## Computed Fermi velocity and density of states near the Fermi level: crystals that contain aluminium

The table lists Fermi velocity and density of states near the Fermi level for 14 crystals that contain aluminium, calculated with PBE in VASP 6.6.1. Before these calculations, each structure was relaxed with PBEsol. Mean atomic mass is fixed by the formula, so it is not a result of these calculations.

```
crystal  structure  mean Fermi velocity (×10⁵ m/s)  DOS within 0.2 eV of the Fermi level (states/eV per atom)  mean atomic mass (u)
Be3Al        P-6m2                           8.222                                                      0.318                    14
Al3Cu         C2/m                          11.336                                                      0.338                    36
AlCo     CsCl type                           2.914                                                      0.409                    43
Al3Ag        P-6m2                           9.333                                                      0.371                    47
Mn3Al       I4/mmm                           2.570                                                      0.951                    48
Mn2AlCu       Pmmm                           3.197                                                      0.791                    50
Al2NiRu     P4/mmm                           5.315                                                      0.353                    53
Ti2AlMo    Heusler                           3.152                                                      0.707                    55
CrAlMo        I4mm                           2.797                                                      0.881                    58
ZrAlCu2    Heusler                           7.190                                                      0.310                    61
AlRu     CsCl type                           5.605                                                      0.786                    64
ScAlAg2    Heusler                           6.089                                                      0.388                    72
TaAlRu2     P4/mmm                           4.868                                                      0.227                   103
AlW2          Fmmm                           5.613                                                      0.533                   132
```

A lower Fermi velocity is mostly found in crystals whose density of states near the Fermi level is higher. The trend fails for Al3Ag against TaAlRu2. Density of states near the Fermi level: 0.371 states/eV per atom and 0.227 states/eV per atom. Fermi velocity: 9.333 ×10⁵ m/s and 4.868 ×10⁵ m/s. So Al3Ag has the higher density of states near the Fermi level, yet its Fermi velocity is higher. The Fermi velocity is highest for Al3Cu, at 11.336 ×10⁵ m/s, and lowest for Mn3Al, at 2.570 ×10⁵ m/s.